The density of states near the Fermi level and volume per atom of elemental crystals

We calculated the density of states near the Fermi level and volume per atom of 9 elemental crystals. The calculations used RPBE+D3 and were run in GPAW 26.7.0.

\begin{tabular}{lrr}
\hline
crystal & DOS within 0.2 eV of the Fermi level (states/eV per atom) & volume per atom (Å³) \\
\hline
Au (fcc) & 0.29 & 18.4 \\
Au (bcc) & 0.30 & 18.6 \\
Li (hcp) & 0.49 & 20.1 \\
Mg (hcp) & 0.44 & 23.4 \\
Sn (P6/mmm) & 0.52 & 28.1 \\
Sb (P6/mmm) & 0.56 & 28.6 \\
Lu (hcp) & 1.73 & 29.1 \\
Bi (Pm-3m) & 0.57 & 34.5 \\
Na (hcp) & 0.48 & 38.2 \\
\hline
\end{tabular}

The density of states near the Fermi level and the volume per atom tend to rise together. A higher density of states near the Fermi level usually comes with a larger volume per atom. Sb and Na go against this. Sb has a higher density of states near the Fermi level (0.56 states/eV per atom against 0.48 states/eV per atom), yet its volume per atom is smaller (28.6 Å³ against 38.2 Å³). Lu has the highest density of states near the Fermi level in the table, 1.73 states/eV per atom. Au (fcc) has the lowest, 0.29 states/eV per atom.